**Computed band gaps of crystals of space group I-4**

Calculations with PBE in FLEUR MaX-R8.1 gave the band gaps shown here. The table contains 12 crystals of space group I-4. A prior relaxation with PBEsol provided the structures for these calculations. No calculation was needed for the mean atomic mass. The formula determines it.

```
crystal     band gap (eV)  mean atomic mass (u)
Si4SnC5               1.6                  29.1
YNbGe2O8              2.9                  37.9
Si4PbC5               1.9                  38.0
Al2CdS4               3.0                  42.1
AlGaCu2S4             1.3                  44.0
Zr2HfGeO8             4.3                  46.8
MgCdGe2P4             1.4                  50.7
Al4SbAs2P             1.1                  51.3
ScZnCdCuS4            1.7                  51.8
Cu2ZnSnS4             0.2                  54.9
Ga5Sb4P               0.3                  86.7
ZnIn2Se4              1.0                  87.3
```

The mean atomic mass and the band gap tend to move in opposite directions. Where the mean atomic mass is higher, the band gap is mostly smaller. Zr2HfGeO8 and Si4SnC5 form an exception. The mean atomic mass of Zr2HfGeO8 is 46.8 u, against 29.1 u for Si4SnC5. The band gap of Zr2HfGeO8 is 4.3 eV, which is larger than the 1.6 eV of Si4SnC5. For the 3 crystals that contain germanium, the band gap averages 2.9 eV. For all others it averages 1.3 eV.

PBE usually gives band gaps below the measured values.